## Results for indium interstitials: defect formation energy and maximum shift of a host atom

We calculated the defect formation energy and maximum shift of a host atom of 7 indium interstitials with PBEsol in GPAW and give the results in the table.

<table>
<tr><th>crystal</th><th>crystal structure</th><th>defect</th><th>defect formation energy (eV)</th><th>max. shift of a host atom (Å)</th></tr>
<tr><td>InN</td><td>zinc blende</td><td>In interstitial, cell of 33 atoms</td><td>6.04</td><td>1.915</td></tr>
<tr><td>ScNb2InO8</td><td>P2</td><td>In interstitial, cell of 25 atoms</td><td>5.04</td><td>2.379</td></tr>
<tr><td>AlIn2P3</td><td>P3m1</td><td>In interstitial, cell of 25 atoms</td><td>3.61</td><td>2.638</td></tr>
<tr><td>InC</td><td>rock salt</td><td>In interstitial, cell of 33 atoms</td><td>3.56</td><td>0.559</td></tr>
<tr><td>GaInAs2</td><td>R3m</td><td>In interstitial, cell of 29 atoms</td><td>2.86</td><td>1.593</td></tr>
<tr><td>AlInTeC</td><td>R3m</td><td>In interstitial, cell of 29 atoms</td><td>2.79</td><td>0.289</td></tr>
<tr><td>GaInCu2Te4</td><td>I-4</td><td>In interstitial, cell of 33 atoms</td><td>1.58</td><td>2.661</td></tr>
</table>

No crystal here has a defect formation energy above that of the In interstitial in InN, which is 6.04 eV, and none has one below that of the In interstitial in GaInCu2Te4, which is 1.58 eV. In this table the defect formation energy and the maximum shift of a host atom show no clear relation. With a defect formation energy of 3.61 eV for the In interstitial in AlIn2P3 and 3.56 eV for the In interstitial in InC, the two are close in defect formation energy. Their maximum shifts of a host atom, 2.638 Å and 0.559 Å, are not.

All defects here are neutral. Their energies refer to atoms exchanged with the pure elements.